Crystals of the CsCl type that contain cobalt, calculated degree of spin polarisation near the Fermi level and Fermi velocity

For 6 crystals of the CsCl type that contain cobalt, the degree of spin polarisation near the Fermi level and Fermi velocity were calculated with PBEsol using FLEUR MaX-R8.1. The results are given below. All structures were relaxed with PBE before these calculations. The mean atomic mass in the table is taken from the chemical formula, not from the calculations.

| crystal | mean atomic mass (u) | degree of spin polarisation (%) | mean Fermi velocity (×10⁵ m/s) |
|---|---|---|---|
| BeCo | 33.97 | 54.72 | 3.50 |
| HfCo | 118.71 | 9.39 | 3.53 |
| CoRh | 80.92 | 73.11 | 2.97 |
| CoPd | 82.68 | 88.28 | 2.37 |
| TiCo | 53.40 | 31.68 | 3.25 |
| CoPt | 127.01 | 86.41 | 2.38 |

As a rule, though with exceptions, the crystals with a higher degree of spin polarisation near the Fermi level have a lower Fermi velocity. BeCo and TiCo run against this tendency: BeCo has the higher degree of spin polarisation near the Fermi level (54.72 % against 31.68 %), yet its Fermi velocity is higher (3.50 ×10⁵ m/s against 3.25 ×10⁵ m/s). The degree of spin polarisation near the Fermi level ranges from 9.39 % for HfCo to 88.28 % for CoPd.